For 11 crystals that contain nitrogen, the minimum direct gaps were calculated at the LDA level in FLEUR. The results are tabulated below. The structures were not relaxed in these runs. They had been relaxed earlier with PBEsol. Unlike the other columns, the mean atomic mass came directly from the composition.

| crystal | structure | mean atomic mass (u) | minimum direct gap (eV) |
|---|---|---|---|
| LiPN2 | I-42d | 16 | 4.44 |
| Sc3Al2N5 | I4/mmm | 26 | 0.17 |
| Sc2AlN3 | Immm | 26 | 1.48 |
| ScAlGa2N4 | Cmmm | 33 | 0.36 |
| ScAl2InN4 | I-4 | 34 | 2.81 |
| AlGa2N3 | P3m1 | 35 | 2.36 |
| Sc3AlIn2N6 | P3m1 | 40 | 1.15 |
| ZnGeN2 | R-3m | 42 | 0.95 |
| AgPN2 | I-42d | 42 | 2.67 |
| YSc2InN4 | I-4m2 | 44 | 0.65 |
| YScIn2N4 | R3m | 52 | 1.30 |

- Of all entries, LiPN2 had the largest minimum direct gap (4.44 eV) and Sc3Al2N5 the smallest (0.17 eV).
- The mean atomic mass and the minimum direct gap appeared unrelated for this set.
- A mean minimum direct gap of 1.13 eV was found for the 7 crystals that contain scandium, compared with 2.60 eV for the remainder.